The band gap and density shown for the following 8 crystals of space group P312 that contain oxygen were obtained by calculation, with r2SCAN as the method and VASP 6.6.1 as the code. The mean atomic mass is not a result of the calculations. It follows directly from the formula.

```
crystal	mean atomic mass (u)	band gap (eV)	density (g/cm³)
HfGeO4	53	5.063	3.477
SrHf2Si6PbO18	40	4.571	4.827
Ti3GeO8	29	4.036	2.113
TiSnO4	38	3.989	2.596
GaBiTeO6	56	2.826	7.204
GeSn3O8	46	2.815	3.462
HgSbAsO6	55	1.136	7.316
Sn6CO	93	0.000	7.064
```

As a rule, the density is higher where the mean atomic mass is higher, though the trend is not strict. One exception is Sn6CO. Its mean atomic mass of 93 u is higher than the 55 u of HgSbAsO6, but its density, 7.064 g/cm³, is lower than that of HgSbAsO6, 7.316 g/cm³. Sn6CO is the less dense of the two even though its atoms are heavier. The reason is that they take up more room, 21.8 Å³ per atom against 12.4 Å³ for HgSbAsO6, and density is mean atomic mass over volume per atom.